Here we report the band gap, electron affinity and mean nearest-neighbour distance for 12 films that contain antimony, all calculated with PBEsol using GPAW 26.7.0.

| crystal | crystal structure | film | band gap (eV) | electron affinity (eV) | mean nearest-neighbour distance (Å) |
|---|---|---|---|---|---|
| AlInSbAs(11-20) | P3m1 | 6.5 Å | 0.7 | 4.44 | 2.5413 |
| GaIn3Sb2As2(010) | Cm | 6.6 Å | 0.2 | 4.59 | 2.5979 |
| AlGa2Sb2As(100) | Imm2 | 8.5 Å | 0.5 | 4.19 | 2.5497 |
| AlSb(110) | zinc blende | 10.9 Å | 0.4 | 4.43 | 2.6510 |
| In2SbP(11-20) | – | 9 Å, Sb at the surface | 0.9 | 3.93 | 2.6003 |
| In3Sb2P(10-10) | – | 12 Å, P at the surface | 0.4 | 4.55 | 2.6705 |
| Al6SbAs2P3(100) | C2 | 12.0 Å | 0.8 | 4.50 | 2.3989 |
| Al5Sb3As2(11-20) | – | 11 Å, As at the surface | 1.2 | 4.03 | 2.5315 |
| Sr2Zn2SbAsF2(100) | – | 8 Å, Sb at the surface | 0.5 | 2.74 | 2.4480 |
| Al2In3SbAs4(010) | Cm | 4.3 Å | 1.5 | 3.71 | 2.5097 |
| GaIn2Sb3(010) | Imm2 | 20.3 Å | 0.2 | 4.23 | 2.7094 |
| Cd2SbAs(010) | – | 8 Å, Sb at the surface | 0.5 | 3.94 | 2.6237 |

For the 3 crystals that contain gallium, the band gap averages 0.3 eV, compared with 0.8 eV for the rest. The band gap and the mean nearest-neighbour distance tend to move in opposite directions: a larger band gap usually comes with a smaller mean nearest-neighbour distance. Compare In2SbP(11-20) with Sr2Zn2SbAsF2(100): In2SbP(11-20) has a larger band gap (0.9 eV against 0.5 eV), and still its mean nearest-neighbour distance is larger (2.6003 Å against 2.4480 Å). The band gap of AlSb(110) (0.4 eV) is larger than that of GaIn3Sb2As2(010) (0.2 eV), and still the mean nearest-neighbour distance of AlSb(110), 2.6510 Å, is larger than the 2.5979 Å of GaIn3Sb2As2(010). This pair also runs against the tendency.